This table holds calculated band gaps for 7 crystals that contain yttrium. The method was mBJ, run in VASP. Structural relaxation was done first, with r2SCAN, not with the method used for the values here. Bear in mind that the mean atomic mass is not a computed value. The formula fixes it.

```json
[
  {"crystal": "Y6ScGaN8", "structure": "P2/m", "band gap (eV)": 1.29, "mean atomic mass (u)": 47.51},
  {"crystal": "YIn2N3", "structure": "C2/c", "band gap (eV)": 1.86, "mean atomic mass (u)": 60.09},
  {"crystal": "YAlIn2N4", "structure": "I-42m", "band gap (eV)": 2.24, "mean atomic mass (u)": 50.19},
  {"crystal": "Lu2Y2S5O", "structure": "C2", "band gap (eV)": 3.30, "mean atomic mass (u)": 70.41},
  {"crystal": "La2Y2Al2O9", "structure": "P3m1", "band gap (eV)": 3.33, "mean atomic mass (u)": 43.57},
  {"crystal": "Y2Ge2O7", "structure": "Fd-3m", "band gap (eV)": 5.06, "mean atomic mass (u)": 39.55},
  {"crystal": "YScO3", "structure": "R3c", "band gap (eV)": 5.73, "mean atomic mass (u)": 36.37}
]
```

Here band gap and mean atomic mass mostly move in opposite directions. A larger band gap usually comes with a lower mean atomic mass. Lu2Y2S5O is an exception. Its band gap is larger than that of Y6ScGaN8 (3.30 eV against 1.29 eV). Yet its mean atomic mass is higher: 70.41 u against 47.51 u.

For the 4 crystals that contain oxygen, the band gap averages 4.36 eV. For all the others it averages 1.80 eV. The band gap ranges from 1.29 eV for Y6ScGaN8 to 5.73 eV for YScO3.